The following 15 crystals of space group P4/mmm were calculated with PET-MAD-S 1.6 in UPET 0.3.1. The table gives their minimum optical phonon frequency, volume per atom and maximum zone-centre phonon frequency without LO shift.

\begin{tabular}{lrrr}
\hline
crystal & min. optical phonon at Γ (cm⁻¹) & volume per atom (Å³) & max. phonon at Γ, no LO shift (cm⁻¹) \\
\hline
InAuSn2 & -31.18 & 23.55 & 128.10 \\
Sn6TeSe2S3 & -122.44 & 27.09 & 184.45 \\
NbAu3 & 50.25 & 17.79 & 189.74 \\
Cs2CuBiCl6 & -104.05 & 29.87 & 232.05 \\
SrMg2Al & 120.52 & 26.58 & 233.85 \\
Zn2CoAg & 92.13 & 13.43 & 240.98 \\
MgCdS2 & 89.77 & 19.13 & 283.17 \\
BaCdF4 & 88.42 & 16.14 & 367.50 \\
Sr6CSN2 & -114.12 & 24.85 & 482.00 \\
Ba2TiMoO6 & 97.38 & 12.96 & 530.99 \\
HfWCN & -105.66 & 11.01 & 573.46 \\
Mg2ZnCdO4 & 115.95 & 10.62 & 575.90 \\
TaVCN & -170.99 & 9.98 & 598.61 \\
Sc3AlN4 & -79.77 & 10.62 & 756.57 \\
YH2F & -29.46 & 19.63 & 1382.97 \\
\hline
\end{tabular}

Crystals with a higher maximum zone-centre phonon frequency without LO shift tend to have a smaller volume per atom, though not without exception. Compare YH2F and Ba2TiMoO6: the maximum zone-centre phonon frequency without LO shift is 1382.97 cm⁻¹ for YH2F and 530.99 cm⁻¹ for Ba2TiMoO6, so YH2F has the higher maximum zone-centre phonon frequency without LO shift. Its volume per atom is nevertheless larger, at 19.63 Å³ against 12.96 Å³. At 29.87 Å³, the volume per atom of Cs2CuBiCl6 is the largest in the set. The volume per atom of TaVCN, 9.98 Å³, is the smallest.

Imaginary phonon frequencies are listed as negative numbers in this table. Any such entry means the structure is not stable in its current form.